### Calculated minimum direct gap and energy above the bulk for sheets that contain gallium

Below you'll find the minimum direct gap and energy above the bulk of 18 sheets that contain gallium. Everything was calculated in VASP 6.6.1 at the PBE+D3(BJ) level.

```
crystal,form,minimum direct gap (eV),energy above the bulk (J/m²)
AlGaCl6,single layer,4.00,0.2
LiGaCl4,single layer,3.35,0.2
Ga3InSe2S2,single layer,2.05,0.3
Ga3InSe4,single layer,1.92,0.3
Ga6SeS5,2 layers,1.88,0.3
GaBiCS,single layer,1.66,0.3
Ga2Te2ICl,2 layers,1.66,0.2
Ga4TeSe3,single layer,1.59,0.3
GaIn3Te2Se2,single layer,1.25,0.3
GaIn5Se4S2,2 layers,1.22,0.3
GaInO2,2 layers,0.93,0.5
AlGaIn2Te2Se2,2 layers,0.86,0.3
GaSb2AsP2,single layer,0.78,0.5
GaCuBr4,2 layers,0.41,0.3
Ga2BiSbTe6,2 layers,0.40,0.4
Ga2Sb4Te3Se6,2 layers,0.39,0.5
GaAsP2,single layer,0.31,0.8
GaInTeSe,4 layers,0.31,0.3
```

Minimum direct gap and energy above the bulk mostly pull in opposite directions in this table. One exception is GaInO2 against GaInTeSe: GaInO2 has the larger minimum direct gap (0.93 eV versus 0.31 eV), but its energy above the bulk is higher, 0.5 J/m² versus 0.3 J/m². Of the crystals listed, 3 contain chlorine. Their minimum direct gap averages 3.00 eV, against 1.06 eV for the remaining ones.